Calculated volume per atom and density of crystals of space group Fm-3m

The table below lists the calculated volume per atom and density of 14 crystals of space group Fm-3m, obtained with PBE in VASP 6.6.1. Only the mean atomic mass was obtained without calculation, simply from the formula.

```json
[
  {"crystal": "Ir", "volume per atom (Å³)": 17.4, "mean atomic mass (u)": 192, "density (g/cm³)": 18.39},
  {"crystal": "Ta", "volume per atom (Å³)": 21.5, "mean atomic mass (u)": 181, "density (g/cm³)": 14.00},
  {"crystal": "Lu3Au", "volume per atom (Å³)": 24.8, "mean atomic mass (u)": 180, "density (g/cm³)": 12.09},
  {"crystal": "TlTe3", "volume per atom (Å³)": 29.8, "mean atomic mass (u)": 147, "density (g/cm³)": 8.19},
  {"crystal": "AgI6", "volume per atom (Å³)": 38.3, "mean atomic mass (u)": 124, "density (g/cm³)": 5.38},
  {"crystal": "Sb7S", "volume per atom (Å³)": 26.3, "mean atomic mass (u)": 111, "density (g/cm³)": 6.99},
  {"crystal": "AlIn7", "volume per atom (Å³)": 44.3, "mean atomic mass (u)": 104, "density (g/cm³)": 3.90},
  {"crystal": "CoSn3", "volume per atom (Å³)": 22.0, "mean atomic mass (u)": 104, "density (g/cm³)": 7.83},
  {"crystal": "MnSn3", "volume per atom (Å³)": 21.9, "mean atomic mass (u)": 103, "density (g/cm³)": 7.80},
  {"crystal": "AgSiBr6", "volume per atom (Å³)": 36.3, "mean atomic mass (u)": 77, "density (g/cm³)": 3.52},
  {"crystal": "GaSe3", "volume per atom (Å³)": 20.4, "mean atomic mass (u)": 77, "density (g/cm³)": 6.23},
  {"crystal": "Y3Ge6S", "volume per atom (Å³)": 24.9, "mean atomic mass (u)": 73, "density (g/cm³)": 4.91},
  {"crystal": "LiZn3", "volume per atom (Å³)": 14.3, "mean atomic mass (u)": 51, "density (g/cm³)": 5.88},
  {"crystal": "MgZrF6", "volume per atom (Å³)": 16.3, "mean atomic mass (u)": 29, "density (g/cm³)": 2.92}
]
```

Reading down the column, Ir has the highest density, 18.39 g/cm³, and MgZrF6 the lowest, 2.92 g/cm³. If the rows are compared pairwise, the one with the higher mean atomic mass usually also has the higher density. Compare AgI6 with MnSn3. With 124 u against 103 u, AgI6 has the higher mean atomic mass, and still its density is lower: 5.38 g/cm³ against 7.80 g/cm³. Density is the mean atomic mass divided by the volume per atom. For AgI6 the volume per atom is 38.3 Å³, against 21.9 Å³ for MnSn3, which is enough to make AgI6 the less dense crystal even though its atoms are heavier. Another exception appears with AlIn7 and GaSe3: AlIn7 has the higher mean atomic mass (104 u against 77 u), yet its density is lower than that of GaSe3 (3.90 g/cm³ against 6.23 g/cm³). The larger volume per atom of AlIn7 explains the result: 44.3 Å³, compared with 20.4 Å³ for GaSe3. Density being mean atomic mass over volume per atom, AlIn7 ends up less dense although its atoms are heavier.